The minimum direct gap and energy above the bulk shown in the table for 16 sheets that contain tellurium are not measured but computed, using PBE+D3(BJ) as implemented in VASP.

| crystal | form | minimum direct gap (eV) | energy above the bulk (J/m²) |
|---|---|---|---|
| As2Te3 | 4 layers | 0.498 | 0.641 |
| MoTe2 | single layer | 1.194 | 0.581 |
| AsPTeSe2 | single layer | 0.446 | 0.503 |
| SbAsTe2S | 3 layers | 0.561 | 0.458 |
| Bi2Sb2Te4SeS | single layer | 1.023 | 0.451 |
| InBi4SbTe9 | single layer | 0.886 | 0.450 |
| Hf3TeSe5 | 2 layers | 1.108 | 0.442 |
| ScBi2SbTe6 | single layer | 1.248 | 0.442 |
| Bi4Sb2Te6Se3 | single layer | 0.958 | 0.426 |
| In2Te5 | 2 layers | 1.046 | 0.401 |
| Ga2BiSbTe6 | single layer | 0.504 | 0.357 |
| Ga5InTe5Se | single layer | 1.335 | 0.323 |
| AlGaTe2 | 3 layers | 1.443 | 0.307 |
| InTe | single layer | 1.656 | 0.298 |
| In6TeSe2S3 | single layer | 1.555 | 0.293 |
| GaIn3Te2Se2 | single layer | 1.247 | 0.281 |

The energy above the bulk ranges from 0.281 J/m² for GaIn3Te2Se2 up to 0.641 J/m² for As2Te3, so these two crystals mark the lowest and the highest energy above the bulk in the table. If we order the crystals by minimum direct gap, we see that those with a larger minimum direct gap mostly have a lower energy above the bulk, though not in every case.

MoTe2 and Ga2BiSbTe6 run against this tendency. MoTe2 has the larger minimum direct gap (1.194 eV against 0.504 eV), while its energy above the bulk of 0.581 J/m² is higher than the 0.357 J/m² of Ga2BiSbTe6. If we separate out the 3 crystals that contain arsenic, their mean energy above the bulk is 0.534 J/m², while the others average 0.389 J/m².